## Defect formation energy, maximum shift of a host atom and outward shift of the neighbours of point defects in crystals that contain phosphorus

The following values of the defect formation energy, maximum shift of a host atom and outward shift of the neighbours refer to 10 point defects in crystals that contain phosphorus and were obtained from PET-OMAD-S calculations performed with UPET.

| crystal | crystal structure | defect | defect formation energy (eV) | max. shift of a host atom (Å) | mean outward shift of neighbours (Å) |
|---|---|---|---|---|---|
| LaRu2P2 | I4/mmm | Ru-on-La antisite, cell of 25 atoms | 3.86 | 0.15 | 0.0 |
| Y3InP4 | Pm-3m | P vacancy (next to 6 Y), cell of 31 atoms | 3.22 | 0.08 | 0.1 |
| Ga5AsP2N2 | R3m | P vacancy (site 2 of 2), cell of 39 atoms | 2.19 | 0.25 | -0.2 |
| GaAlP2 | P4/mmm | Al-on-P antisite (next to 4 Al and 2 Ga), cell of 32 atoms | 1.47 | 0.18 | 0.2 |
| In2PN | P3m1 | P-on-In antisite (next to 3 N and 1 P), cell of 36 atoms | 1.09 | 0.56 | -0.5 |
| YPbPSe | P4/mmm | P-on-Se antisite, cell of 32 atoms | 0.92 | 0.12 | -0.1 |
| Ta2Mo2AsP3 | Cm | As-on-P antisite (site 3 of 3), cell of 24 atoms | 0.83 | 0.06 | 0.1 |
| GaInSbP | R3m | Ga vacancy, cell of 27 atoms | 0.29 | 2.27 | -0.5 |
| TaNbP4 | Cm | Nb-on-Ta antisite, cell of 36 atoms | -0.02 | 0.01 | 0.0 |
| AlBSbP | Pmm2 | Al vacancy, cell of 31 atoms | -0.71 | 0.31 | -0.2 |

Crystals with a larger outward shift of the neighbours tend, on the whole, to have a smaller maximum shift of a host atom. The tendency does not hold for the Al-on-P antisite in GaAlP2 and the Nb-on-Ta antisite in TaNbP4. With an outward shift of the neighbours of 0.2 Å, the Al-on-P antisite in GaAlP2 exceeds the Nb-on-Ta antisite in TaNbP4 (0.0 Å) in this respect, but its maximum shift of a host atom of 0.18 Å is larger than that of the Nb-on-Ta antisite in TaNbP4, which is 0.01 Å. Averaged over the 3 crystals that contain indium, the outward shift of the neighbours is -0.3 Å. For the others it is 0.0 Å.

Only neutral defects are treated, and the energies assume that atoms are exchanged with the pure elements.